Below are 18 crystals that contain oxygen with their band gap on the k-point mesh and maximum atomic spin moment. We computed them with r2SCAN, using VASP 6.6.1. Geometries were taken from an earlier relaxation with PBE+U. Zero stands for any gap under 0.1 eV. Unlike the other columns, the mean atomic mass follows directly from the formula.

```
crystal      structure  gap on the k-point mesh (eV)  mean atomic mass (u)  max. spin moment of an atom (μB)
V7TlO12           C2/m                          0.00                  37.6                              1.96
VCu2AgO4          C2/c                          1.00                  43.7                              0.00
La3CoSnO8         Cmcm                          0.99                  55.6                              2.94
Cd2Co2OF6     I4_1/amd                          0.00                  43.0                              2.75
Mn3AgO4           R-3c                          0.00                  42.1                              4.27
MnCo2O5           C2/c                          0.28                  31.6                              2.84
BaMn3Fe4O12       C2/m                          0.00                  35.9                              3.98
MgV4CoO8            Cm                          0.00                  29.6                              2.61
Na3Cr4O8          Pmmn                          0.00                  27.0                              2.75
Mg3Mn2O7        Cmc2_1                          1.27                  24.6                              2.90
Ba2LuNi3O7        Pmmm                          0.00                  56.7                              1.50
Na2Co3PdO6        C2/m                          0.71                  35.4                              2.58
Zn3FeNi3O8        R-3m                          0.00                  37.1                              3.60
BaLaCoO4          Aea2                          0.78                  57.0                              2.83
LaCr3B4O12         R32                          2.48                  26.5                              2.89
MgCr8Co3O16      P-4m2                          1.63                  31.2                              2.89
CaFe2As2O8          P1                          0.56                  33.0                              3.63
Li2Ni3O3F2      I4/mmm                          2.34                  27.6                              1.61
```

Across the table, the maximum atomic spin moment ranges from 0.00 μB for VCu2AgO4 to 4.27 μB for Mn3AgO4. Sorted by mean atomic mass, the crystals show no clear pattern in maximum atomic spin moment. VCu2AgO4 and Cd2Co2OF6 match closely in mean atomic mass, at 43.7 u and 43.0 u. In maximum atomic spin moment they differ clearly, at 0.00 μB and 2.75 μB.